Crystals of three elements: calculated densities of states near the Fermi level

Calculated values only: densities of states near the Fermi level of 17 crystals of three elements, obtained with SIESTA 5.4.2 at the vdW-DF-C09 level. Structures used here were first relaxed at the PBE level. Mean atomic masses come from the formulas, not from the calculations.

```
crystal	structure	DOS within 0.2 eV of the Fermi level (states/eV per atom)	mean atomic mass (u)
HfTiW4	F-43m	0.439	160.3
Pt4Si3Pb3	P-6m2	0.453	148.6
Ba4BiSb	I4mm	0.505	146.7
RuWN	P4/nmm	0.718	99.6
GaNi2Bi	Pmn2_1	0.623	99.0
Ta4NbC5	C2/m	0.325	87.7
NiIrSi2	Pmn2_1	0.181	76.8
GaNi2As	Pmc2_1	0.379	65.5
NiPdSi2	Pmn2_1	0.264	55.3
Rb2IrF6	P-3m1	0.807	53.0
Nb2CN	P3m1	0.697	53.0
MgMnGe	P4/nmm	0.573	50.6
Sr2RuO4	I4/mmm	0.505	48.6
HfV2O6	C222	0.253	41.8
Si2GeC	Pmn2_1	0.033	35.2
FeNiB2	I-4m2	0.632	34.0
MnNiH4	Cmmm	0.213	19.6
```

Plotted against each other, mean atomic mass and density of states near the Fermi level show no clear pattern for these crystals. The 4 crystals that contain silicon have a mean density of states near the Fermi level of 0.233 states/eV per atom. The others average 0.513 states/eV per atom.